# Estimated Vickers hardness and maximum zone-centre phonon frequency without LO shift for a set of crystals that contain gallium

The table lists 9 crystals that contain gallium with their estimated Vickers hardness and maximum zone-centre phonon frequency without LO shift. All values were calculated with PBE in GPAW.

```
crystal       structure  estimated Vickers hardness (GPa)  max. phonon at Γ, no LO shift (cm⁻¹)
GaB2P3             P3m1                             12.61                                 740.8
Ga2BP3             P3m1                              8.88                                 708.2
Ga2AsP              R3m                              6.67                                 344.3
AlGa2As3          I-4m2                              6.01                                 362.6
GaAs        zinc blende                              5.99                                 257.2
Al2GaSb2As        I-4m2                              4.85                                 336.9
AlGa2Sb3          I-4m2                              4.43                                 317.3
GaAlSb2           P-4m2                              4.43                                 316.2
AlGaInSb3          P3m1                              3.64                                 303.0
```

The maximum zone-centre phonon frequency without LO shift and the estimated Vickers hardness tend to rise together. A higher maximum zone-centre phonon frequency without LO shift usually comes with a higher estimated Vickers hardness. GaAs and AlGa2Sb3 are a counterexample. With 317.3 cm⁻¹ against 257.2 cm⁻¹, AlGa2Sb3 has the higher maximum zone-centre phonon frequency without LO shift. But its estimated Vickers hardness is lower: 4.43 GPa, against 5.99 GPa for GaAs. The maximum zone-centre phonon frequency without LO shift is highest for GaB2P3 (740.8 cm⁻¹) and lowest for GaAs (257.2 cm⁻¹). The mean maximum zone-centre phonon frequency without LO shift is 597.8 cm⁻¹ for the 3 crystals that contain phosphorus, and 315.5 cm⁻¹ for the rest.